The table below gives the Debye temperature, shear modulus and volume per atom of 12 crystals that contain arsenic, as calculated with PET-OMAD-S in UPET 0.3.1. It should be kept in mind that these calculations do not establish whether every crystal listed can be made. Some are known only on paper.

| crystal | structure | elastic Debye temperature (K) | shear modulus (GPa) | volume per atom (Å³) |
|---|---|---|---|---|
| Mg4Ag4SbAs3 | P-43m | 137.5 | 7.27 | 20.6 |
| SrAg4SbAs | R3m | 152.7 | 12.58 | 21.2 |
| BaLiAs | P-6m2 | 234.4 | 20.50 | 26.3 |
| In6Sb3AsP2 | P31m | 210.9 | 21.22 | 30.3 |
| In3SbAs2 | Cm | 214.1 | 22.73 | 30.3 |
| AlGaIn2As4 | P3m1 | 268.9 | 28.95 | 25.5 |
| CaAsP2 | C2/m | 348.9 | 30.00 | 20.3 |
| Al4SbAs2N | Pmm2 | 341.1 | 31.44 | 20.1 |
| Al4SbAs3 | I-42m | 342.4 | 34.82 | 24.3 |
| Al5InAsP5 | R3 | 418.2 | 37.79 | 21.6 |
| GaAs | Pa-3 | 308.1 | 37.99 | 20.9 |
| TaNbMo2As8 | P1 | 390.1 | 79.54 | 17.1 |

The shear modulus is highest for TaNbMo2As8 (79.54 GPa) and lowest for Mg4Ag4SbAs3 (7.27 GPa). The shear modulus and the Debye temperature broadly rise together: the crystals with a higher shear modulus mostly have a higher Debye temperature. An exception is seen with GaAs and CaAsP2: GaAs has the higher shear modulus (37.99 GPa against 30.00 GPa), yet its Debye temperature (308.1 K) is lower than that of CaAsP2 (348.9 K). For the 6 crystals that contain antimony, the mean shear modulus is 21.68 GPa. For the remaining ones, it is 39.13 GPa.